For 11 crystals that contain selenium, the table reports the mean nearest-neighbour distance and density of states near the Fermi level. These are calculated values: SIESTA 5.4.2 was used with LDA throughout.

```
crystal      structure  mean nearest-neighbour distance (Å)  DOS within 0.2 eV of the Fermi level (states/eV per atom)
NaGaTeSe         P-6m2                               2.6239                                                      0.988
Li2Ga2TeSe3       P3m1                               2.5111                                                      0.551
TaNbSe5           I4mm                               2.4138                                                      0.506
ReWSe2S2          P3m1                               2.4328                                                      0.466
TiW2Se6            R-3                               2.5263                                                      0.436
CaSn2PbSe6      P4/mmm                               2.8197                                                      0.435
Ga2Au2TeSe3       P3m1                               2.5139                                                      0.368
ZrSnSe4           P2/m                               2.6911                                                      0.264
Ge2Se3S           P3m1                               2.5355                                                      0.258
Zn2Ga2Se5        P-3m1                               2.5469                                                      0.238
GaSe            I4/mmm                               2.5056                                                      0.233
```

The highest density of states near the Fermi level in the table belongs to NaGaTeSe, at 0.988 states/eV per atom. The lowest belongs to GaSe, at 0.233 states/eV per atom. Knowing the density of states near the Fermi level of a crystal in this set does not tell you much about its mean nearest-neighbour distance. Calculations of this kind do not show whether all of these crystals can be made, and some of them exist only on paper.